### Table of densities of states near the Fermi level: crystals of two elements

For this sheet I ran PBEsol calculations in GPAW 26.7.0 on 8 crystals of two elements. The table gives the resulting densities of states near the Fermi level. The structures used here had already been relaxed with PBE. The column of mean atomic mass needs no calculation, since the formula determines it.

```
crystal           DOS within 0.2 eV of the Fermi level (states/eV per atom)  mean atomic mass (u)
LiAl (Fd-3m)                                                            0.2                  17.0
WP2 (Cmc2_1)                                                            0.2                  81.9
BaSn (Cmcm)                                                             0.4                 128.0
W4Mo (I4/m)                                                             0.5                 166.3
Ni2B (I4/mcm)                                                           0.6                  42.7
AlCo (P2_13)                                                            0.8                  43.0
Rh3Re (P6_3/mmc)                                                        1.1                 123.7
Ti3Sb (Pm-3n)                                                           1.7                  66.3
```

In this table I find no clear relation between the mean atomic mass and the density of states near the Fermi level.